We start with 7 crystals that contain tungsten. Their volume per atom and density were calculated with MACE-MPA-0 in MACE 0.3.16, and the table shows the results. The mean atomic mass was not obtained from the calculations but simply worked out from each formula.

```
crystal,mean atomic mass (u),volume per atom (Å³),density (g/cm³)
TaWN2 (Cm),98.20,12.0,13.62
HfNbW2C4 (Pmm2),85.89,11.2,12.77
Hf3WO8 (P-4m2),70.61,11.1,10.59
TaW2CN2 (P3m1),98.11,10.4,15.64
TiWC (Pna2_1),81.24,12.7,10.65
W2MoO9 (P4/mmm),50.64,14.4,5.86
TaVW2 (P4/mmm),149.89,16.0,15.56
```

The volume per atom ranges from 10.4 Å³ for TaW2CN2 up to 16.0 Å³ for TaVW2. There is no obvious tendency connecting volume per atom and density in this table, so one cannot be used to guess the other. The relation we use throughout is simple. Density is the mean atomic mass over the volume per atom, and with units of u and Å³ the result must be multiplied by 1.6605 to give g/cm³. The mean volume per atom is 11.4 Å³ for the 3 crystals that contain carbon and 13.4 Å³ for all other crystals in the table.